This page lists the Young's modulus, density, maximum zone-centre phonon frequency without LO shift and elastic constant C12 of 9 crystals of three elements. I calculated all values with PET-OMat-S in UPET 0.3.1.

| crystal | Young's modulus (GPa) | density (g/cm³) | max. phonon at Γ, no LO shift (cm⁻¹) | C12 (GPa) |
|---|---|---|---|---|
| GaCu6Pt (P4/mmm) | 118 | 10.5 | 225.2 | 120 |
| TaNb4C5 (P-6m2) | 232 | 8.7 | 635.1 | 174 |
| CrMoN2 (P6_3/mmc) | 481 | 8.1 | 611.5 | 225 |
| CdCuSb (half-Heusler) | 70 | 7.7 | 142.6 | 54 |
| VPdSi (P-62m) | 182 | 7.2 | 380.4 | 108 |
| ZrCr3B2 (P6/mmm) | 239 | 6.5 | 722.5 | 165 |
| ZnHgSe2 (P6_3mc) | 50 | 6.5 | 212.8 | 36 |
| Ga7SbAs6 (I-4m2) | 89 | 5.1 | 260.5 | 20 |
| YAlN2 (P-6m2) | 107 | 4.2 | 638.7 | 163 |

On the whole, Young's modulus rises with elastic constant C12 in this table, with some exceptions. YAlN2 does not fit the trend. Compared with VPdSi, its elastic constant C12 is higher (163 GPa against 108 GPa), while its Young's modulus is lower (107 GPa against 182 GPa). Elastic constant C12 ranges from 20 GPa for Ga7SbAs6 up to 225 GPa for CrMoN2.